Titanium vacancies in crystals that contain cobalt: outward shift of the neighbours and maximum shift of a host atom

This entry gives outward shift of the neighbours and maximum shift of a host atom for 7 titanium vacancies in crystals that contain cobalt. The values come from MACE-MPA-0 calculations in MACE 0.3.16.

| crystal | crystal structure | defect | mean outward shift of neighbours (Å) | max. shift of a host atom (Å) |
|---|---|---|---|---|
| Ti4Co7Ge6 | Im-3m | Ti vacancy, cell of 33 atoms | 0.0 | 0.13 |
| TiNbCo4 | F-43m | Ti vacancy, cell of 23 atoms | 0.0 | 0.26 |
| TiCoNiSi6 | P3m1 | Ti vacancy, cell of 35 atoms | -0.1 | 0.22 |
| TiAl5Co | P4/mmm | Ti vacancy, cell of 27 atoms | 0.0 | 0.05 |
| Ti3Co3SiGe2 | P-6 | Ti vacancy, cell of 26 atoms | 0.0 | 0.50 |
| Ti2NbCo8W | Pmm2 | Ti vacancy (next to 12 Co, 2 Nb and 2 Ti), cell of 23 atoms | 0.0 | 0.27 |
| Ti3Al4Co | P3m1 | Ti vacancy (site 2 of 3), cell of 31 atoms | 0.0 | 0.52 |

The largest maximum shift of a host atom is that of the Ti vacancy in Ti3Al4Co, at 0.52 Å. The smallest maximum shift of a host atom is that of the Ti vacancy in TiAl5Co, at 0.05 Å. Sorting by outward shift of the neighbours does not put the maximum shift of a host atom in any clear order.